Calculations with PBEsol in VASP 6.6.1 were carried out for 11 crystals of space group P-42m that contain nitrogen, and the resulting density, band gap and density of states near the Fermi level are tabulated below.

| crystal | density (g/cm³) | band gap (eV) | DOS within 0.2 eV of the Fermi level (states/eV per atom) |
|---|---|---|---|
| Co8BN | 8.05 | 0.0 | 1.030 |
| Co8GeN | 8.03 | 0.0 | 1.070 |
| Co8PN | 7.70 | 0.0 | 1.077 |
| Co8SiN | 7.56 | 0.0 | 1.036 |
| AlGa2SbN4 | 5.59 | 0.0 | 0.277 |
| AlGa2AsN4 | 5.11 | 0.0 | 0.164 |
| Al2GaSbN4 | 5.01 | 0.0 | 0.300 |
| Al2InAsN4 | 4.89 | 0.0 | 0.136 |
| Al2GaAsN4 | 4.47 | 0.0 | 0.188 |
| Al4SbAsN2 | 4.15 | 0.0 | 0.271 |
| Al4AsPN2 | 3.31 | 0.0 | 0.163 |

Crystals with a higher density are generally found to have a higher density of states near the Fermi level as well, although the trend is not followed in every case. If Co8BN is compared with Co8PN, the tendency is seen to be reversed. The density of Co8BN (8.05 g/cm³) is higher than that of Co8PN (7.70 g/cm³), whereas its density of states near the Fermi level (1.030 states/eV per atom) is lower than that of Co8PN (1.077 states/eV per atom). The same is observed for AlGa2AsN4 relative to Al4SbAsN2: with 5.11 g/cm³ against 4.15 g/cm³, the density of AlGa2AsN4 is higher, and yet its density of states near the Fermi level is lower, at 0.164 states/eV per atom compared with 0.271 states/eV per atom. The highest density in the table is found for Co8BN, at 8.05 g/cm³, and the lowest density for Al4AsPN2, at 3.31 g/cm³. A calculation with PBEsol usually yields a band gap smaller than the measured one.